## Change in volume per atom, maximum gap near the Fermi level and distance to the site's neighbours of point defects in crystals that contain tin

Listed here are 6 point defects in crystals that contain tin together with their change in volume per atom, maximum gap near the Fermi level and distance to the site's neighbours. The calculations used PBE+D3(BJ) as implemented in Quantum ESPRESSO.

```
crystal	crystal structure	defect	change in volume (%)	max. gap near the Fermi level (eV)	mean distance to neighbours (Å)
SnSeS	P-3m1	I-doped, cell of 24 atoms	3.370	0.710	3.04
Sn2Se3S	P2/m	Br-doped, cell of 24 atoms	1.485	0.399	2.91
SnS2	P6_3mc	6.25% Cl	1.002	0.988	2.75
SnO	Pmn2_1	6.25% Bi	-2.413	1.143	2.20
ZnSn7O8	Pmm2	6.25% N	-1.222	0.372	2.20
BaSnF4	P4/nmm	Ga-doped, cell of 24 atoms	-2.280	1.436	2.06
```

Crystals with a larger change in volume per atom mostly have a larger distance to the site's neighbours as well. Ga-doped BaSnF4 and SnO with 6.25% Bi go against this: Ga-doped BaSnF4 has the larger change in volume per atom of the two (-2.280 % against -2.413 %), yet its distance to the site's neighbours is smaller, 2.06 Å against 2.20 Å.